### Summary of band gap and effective hole mass for crystals of three elements

This memo collects calculated band gap and effective hole mass for 18 crystals of three elements. The calculations were run with GLLB-SC in GPAW. All calculations used structures that had been relaxed beforehand with PBE+D3(BJ). The mean atomic mass is taken from the formula of each crystal and was not calculated.

```
crystal           band gap (eV)  hole mass (mₑ)  mean atomic mass (u)
TiBr2F2 (Cmmm)            1.746            1.19                 49.13
Pt2SnS6 (P-31m)           1.380            0.78                 77.91
PtSnS4 (C2/m)             1.036            0.64                 73.67
Zn2AsBr (P2)              0.999            0.30                 71.40
TaSbCl8 (Cmmm)            2.076            0.82                 58.63
WMo3S8 (Imm2)             1.237            0.69                 60.68
As2Te2S (R3m)             0.459            0.05                 87.42
MgZnCl4 (P2/m)            6.906            1.49                 38.58
Hf2Se3S (P3m1)            0.946            0.30                104.33
ZrSeS (P3m1)              1.200            0.38                 67.42
MoTeSe (Pmma)             0.996            1.62                100.84
ZrGeTe4 (Cmc2_1)          0.441            0.41                112.38
Sn2Se3S (P3m1)            1.183            0.76                 84.40
HfSnS4 (P-3m1)            1.896            0.81                 70.91
BiSBr (Pnma)              3.291            0.85                106.98
SnPbO2 (P4mm)             1.401            2.17                 89.48
ZnSnSe2 (R3m)             1.105            0.41                 85.51
CdPb2I6 (P3m1)            2.951            0.85                143.13
```

The effective hole mass ranges from 0.05 mₑ for As2Te2S to 2.17 mₑ for SnPbO2. In most cases, a larger effective hole mass goes together with a larger band gap. Comparing MoTeSe with Pt2SnS6 shows an exception. The effective hole mass of MoTeSe is larger (1.62 mₑ against 0.78 mₑ), while its band gap is smaller (0.996 eV against 1.380 eV).